Calculations with PET-OMAD-S in UPET 0.3.1 gave the bulk modulus and mean nearest-neighbour distance shown here for 7 crystals of space group R3.

```
crystal     bulk modulus (GPa)  mean nearest-neighbour distance (Å)
MgZnSi2O6                196.7                               1.8179
Al3Ga3WO12               213.4                               1.8910
MgZnGe2O6                174.6                               1.9018
Al2Ga3InN6               174.7                               1.9307
MgZnSn2O6                151.9                               2.0361
Pd4TeSe7                  88.8                               2.5123
Hf6W6BiSb3               172.0                               2.7087
```

Where the bulk modulus is higher, the mean nearest-neighbour distance is mostly smaller. Against the trend, Al3Ga3WO12, although its bulk modulus (213.4 GPa) is higher than that of MgZnSi2O6 (196.7 GPa), has a mean nearest-neighbour distance of 1.8910 Å, which is larger than the 1.8179 Å of MgZnSi2O6.